### Computed mean nearest-neighbour distance and density of states near the Fermi level for single layers that contain tellurium

This memo covers 16 single layers that contain tellurium. Their mean nearest-neighbour distance and density of states near the Fermi level come from PBEsol calculations run in Quantum ESPRESSO and are given in the table that follows.

```
crystal     mean nearest-neighbour distance (Å)  DOS within 0.2 eV of the Fermi level (states/eV per atom)
ZrTe2                                     2.881                                                       0.33
HfTe2                                     2.863                                                       0.29
WTe2                                      2.720                                                       0.17
NbMoTe2Se2                                2.622                                                       0.45
Hf2TeSeS2                                 2.600                                                       0.19
HfTaTe2S2                                 2.589                                                       0.51
CuTe                                      2.585                                                       0.32
TaPtTe2Se2                                2.584                                                       0.55
GaAuTeSe                                  2.520                                                       0.60
VPtTe2Se2                                 2.515                                                       0.55
Pd2TeSe                                   2.512                                                       0.72
VMoTeSe3                                  2.506                                                       0.69
NiTe                                      2.502                                                       0.99
ReTeS                                     2.495                                                       0.75
Ni2TeSe                                   2.340                                                       0.94
FeRuTeC                                   2.166                                                       0.80
```

Of the crystals listed, ZrTe2 has the largest mean nearest-neighbour distance (2.881 Å) and FeRuTeC has the smallest mean nearest-neighbour distance (2.166 Å). In most rows, a higher density of states near the Fermi level is paired with a smaller mean nearest-neighbour distance. Treat this as a tendency, not a rule. ZrTe2 and Hf2TeSeS2 go against this tendency. The density of states near the Fermi level of ZrTe2 (0.33 states/eV per atom) is higher than that of Hf2TeSeS2 (0.19 states/eV per atom), yet its mean nearest-neighbour distance (2.881 Å) is larger than the mean nearest-neighbour distance of Hf2TeSeS2 (2.600 Å).